The table holds calculated distance to the site's neighbours and change in volume per atom. It covers 9 point defects in crystals that contain niobium. The method is PBE+D3(BJ), and the program is the unnamed code.

| crystal | crystal structure | defect | mean distance to neighbours (Å) | change in volume (%) |
|---|---|---|---|---|
| NbWS4 | P-6m2 | 6.25% Cl, +3% biaxial strain in the (0001) plane | 2.51 | -1.0 |
| NbSn2Se2S4 | P3m1 | As-doped, cell of 36 atoms | 2.70 | -0.3 |
| TiNbW2Se4S4 | P-6m2 | 6.25% Sb | 2.80 | -0.3 |
| LuNbSe4 | P-6m2 | Ta-doped, −1% biaxial strain in the (0001) plane, cell of 24 atoms | 2.60 | 0.1 |
| Nb2SeS3 | P3m1 | 25% Ta | 2.53 | 0.2 |
| TaNbTe2S2 | P-6m2 | 12.5% Br | 2.65 | 0.4 |
| NbSnTe4 | P2/m | Bi-doped, cell of 24 atoms | 3.07 | 0.9 |
| NbW2Se2S4 | Cm | 16.7% Al | 2.50 | 1.3 |
| NbSeS | Pm | 12.5% Bi | 2.81 | 4.6 |

The change in volume per atom does not follow the distance to the site's neighbours in any clear way here. TiNbW2Se4S4 with 6.25% Sb and NbSeS with 12.5% Bi share almost the same distance to the site's neighbours: 2.80 Å against 2.81 Å. Their change in volume per atom differs clearly: -0.3 % against 4.6 %.